The table below gives the Fermi velocity and density of states near the Fermi level of 16 crystals that contain tungsten, calculated with r2SCAN in GPAW 26.7.0. The calculations used crystal structures that had previously been relaxed with PBEsol. The mean atomic mass is simply derived from the formula and is not a calculated result.

\begin{tabular}{lrrrr}
\hline
crystal & structure & mean Fermi velocity (×10⁵ m/s) & mean atomic mass (u) & DOS within 0.2 eV of the Fermi level (states/eV per atom) \\
\hline
WMoC2 & Pmm2 & 5.2 & 76 & 0.17 \\
WSi2 & P6/mmm & 8.5 & 80 & 0.39 \\
AlNiRuW & F-43m & 3.2 & 93 & 0.69 \\
WMoC & R3m & 6.0 & 97 & 0.46 \\
WSe3 & ReO3 type & 6.1 & 105 & 0.65 \\
WP & NiAs type & 7.1 & 107 & 0.36 \\
WP & rock salt & 5.5 & 107 & 0.99 \\
WP & wurtzite & 4.8 & 107 & 0.62 \\
WP & I4\_1md & 5.0 & 107 & 0.50 \\
WMo3 & Immm & 7.7 & 118 & 0.51 \\
CuW & P4/mmm & 4.9 & 124 & 0.77 \\
NbW2Mo & P4mm & 7.8 & 139 & 0.42 \\
NiW2 & fluorite & 4.1 & 142 & 1.16 \\
W2Mo & I4/mmm & 7.9 & 155 & 0.46 \\
TaNbW2 & P4mm & 7.4 & 160 & 0.59 \\
NbW3 & Cu3Au type & 3.5 & 161 & 1.38 \\
\hline
\end{tabular}

There is a general tendency for the density of states near the Fermi level to be lower where the Fermi velocity is higher. For WMo3 and WMoC2 the tendency is reversed. The Fermi velocity is 7.7 ×10⁵ m/s for WMo3 and 5.2 ×10⁵ m/s for WMoC2, while the density of states near the Fermi level is 0.51 states/eV per atom and 0.17 states/eV per atom, so that the density of states near the Fermi level of WMo3 is higher despite its higher Fermi velocity. The highest density of states near the Fermi level belongs to NbW3 (1.38 states/eV per atom), and the lowest density of states near the Fermi level to WMoC2 (0.17 states/eV per atom). The mean density of states near the Fermi level is 0.40 states/eV per atom for the 5 crystals that contain molybdenum, against 0.74 states/eV per atom for the rest.